## Volume per atom, band gap and isotopically pure lattice thermal conductivity at 300 K in a set of crystals of space group P4/mmm

Calculations with PBEsol, performed in Quantum ESPRESSO 7.5, provide the volume per atom, band gap and isotopically pure lattice thermal conductivity at 300 K of the 6 crystals of space group P4/mmm tabulated below. Mean atomic masses are also listed. They follow from the formula of each crystal rather than from the calculations.

| crystal | volume per atom (Å³) | mean atomic mass (u) | band gap (eV) | lattice thermal conductivity at 300 K, single isotopes (W/(m K)) |
|---|---|---|---|---|
| Mg3ZnO4 | 9.454 | 25.29 | 2.6 | 19.4 |
| Mg3BN3 | 10.674 | 17.96 | 0.2 | 15.9 |
| Li4SeS | 16.272 | 23.13 | 2.8 | 8.5 |
| YBi2ClO4 | 16.349 | 75.79 | 1.3 | 7.2 |
| YBi2IO4 | 18.010 | 87.22 | 1.4 | 6.2 |
| SrCaS2 | 24.581 | 47.95 | 2.2 | 10.5 |

In general, the isotopically pure lattice thermal conductivity at 300 K is lower where the mean atomic mass is higher. The trend does not hold for all pairs. The mean atomic mass of Mg3ZnO4 is higher than that of Mg3BN3 (25.29 u against 17.96 u), but its isotopically pure lattice thermal conductivity at 300 K is higher (19.4 W/(m K) against 15.9 W/(m K)). Of all crystals listed, Mg3ZnO4 shows the highest isotopically pure lattice thermal conductivity at 300 K (19.4 W/(m K)). At the other end of the range stands YBi2IO4, with 6.2 W/(m K).